**Results for point defects in crystals that contain palladium: substitution energy and change in volume per atom**

The table lists substitution energy and change in volume per atom for 7 point defects in crystals that contain palladium, calculated with SevenNet-l3i5 in SevenNet 0.13.0.

<table>
<tr><th>crystal</th><th>crystal structure</th><th>defect</th><th>substitution energy (eV)</th><th>change in volume (%)</th></tr>
<tr><td>Ni2PdPtSi4</td><td>Pm</td><td>Au-doped, cell of 32 atoms</td><td>1.97</td><td>0.9</td></tr>
<tr><td>Fe3NiPdPt</td><td>Amm2</td><td>Ru-doped, cell of 36 atoms</td><td>1.52</td><td>0.0</td></tr>
<tr><td>SrPdPtAs2</td><td>Cmme</td><td>Ag-doped, cell of 30 atoms</td><td>1.26</td><td>1.0</td></tr>
<tr><td>Zr4Pd2O</td><td>Fd-3m</td><td>F-doped, cell of 28 atoms</td><td>1.14</td><td>0.0</td></tr>
<tr><td>NiPd2RuGe2</td><td>P-4m2</td><td>Mn-doped, cell of 24 atoms</td><td>-0.12</td><td>-0.8</td></tr>
<tr><td>CaPd3O4</td><td>Pm-3n</td><td>F-doped, cell of 32 atoms</td><td>-0.54</td><td>1.2</td></tr>
<tr><td>Ti3Pd5</td><td>P4/mmm</td><td>Sc-doped, cell of 32 atoms</td><td>-0.68</td><td>0.9</td></tr>
</table>

The change in volume per atom is largest for F-doped CaPd3O4, at 1.2 %, and smallest for Mn-doped NiPd2RuGe2, at -0.8 %. Knowing the substitution energy of a crystal here says little about its change in volume per atom. Averaged over the 3 crystals that contain nickel, the change in volume per atom is 0.0 %. The others average 0.8 %.